Calculated maximum shift of a host atom and outward shift of the neighbours are tabulated for 21 point defects in crystals that contain lithium. Calculations were done with MACE-MPA-0 in MACE 0.3.16.

| crystal | crystal structure | defect | max. shift of a host atom (Å) | mean outward shift of neighbours (Å) |
|---|---|---|---|---|
| Li2MnSiO4 | I-42m | Si-on-Mn antisite, cell of 32 atoms | 0.4 | -0.35 |
| Li2AlAgN2 | Pmn2_1 | Ag vacancy, cell of 23 atoms | 2.1 | -0.24 |
| Li3Au | Fm-3m | Li vacancy (next to 8 Li), cell of 31 atoms | 0.2 | -0.18 |
| Li2AuGe | F-43m | Li vacancy (next to 4 Ge and 4 Li), cell of 31 atoms | 0.2 | -0.14 |
| Li2CdGeO4 | C222_1 | O vacancy (next to 1 Ge), cell of 31 atoms | 0.5 | -0.14 |
| LiGa2Pd | Heusler | Pd vacancy, cell of 31 atoms | 0.1 | -0.13 |
| Li2TaNbO6 | R3 | Ta-on-Li antisite (site 2 of 2), cell of 40 atoms | 0.2 | -0.08 |
| LiCrSeS | R3m | S-on-Se antisite, cell of 28 atoms | 0.1 | -0.06 |
| Li5Tl2 | R-3m | Li vacancy (site 2 of 3), cell of 27 atoms | 0.2 | -0.05 |
| LiMgVO4 | Cmcm | Mg-on-Li antisite, cell of 28 atoms | 0.1 | -0.04 |
| Sr2LiGe3 | Pnnm | Ge vacancy (4-fold site), cell of 47 atoms | 0.3 | -0.02 |
| Li2Mg2BiAs | Pmm2 | Mg vacancy (11-fold site), cell of 35 atoms | 0.1 | -0.02 |
| Li2NbSbO6 | R3 | Nb-on-Sb antisite, cell of 40 atoms | 0.1 | 0.01 |
| LiAlO2 | R-3m | O vacancy, cell of 27 atoms | 0.1 | 0.02 |
| Li6SbAs | R-3m | Sb vacancy, cell of 31 atoms | 0.2 | 0.07 |
| LiTa2AgO6 | R3 | Ag-on-Li antisite, cell of 40 atoms | 0.2 | 0.12 |
| LiTi2SbS6 | R3 | Li-on-Ti antisite (site 2 of 2), cell of 30 atoms | 0.6 | 0.13 |
| BaLi4P2 | I4_1/amd | Li-on-P antisite, cell of 28 atoms | 0.7 | 0.15 |
| Li6BrClO2 | P4/mmm | O vacancy, cell of 29 atoms | 0.2 | 0.17 |
| LiAlCo4Se8 | F-43m | Li-on-Co antisite, cell of 28 atoms | 0.3 | 0.17 |
| LiAlH4 | Cmm2 | H vacancy (site 1 of 2), +0.75% biaxial strain in the (110) plane, cell of 47 atoms | 1.7 | 1.41 |

The outward shift of the neighbours and the maximum shift of a host atom appear unrelated here. Of all entries, the H vacancy in LiAlH4 has the largest outward shift of the neighbours (1.41 Å) and the Si-on-Mn antisite in Li2MnSiO4 the smallest (-0.35 Å). The mean outward shift of the neighbours is 0.34 Å for the 4 crystals that contain aluminium and -0.03 Å for all others.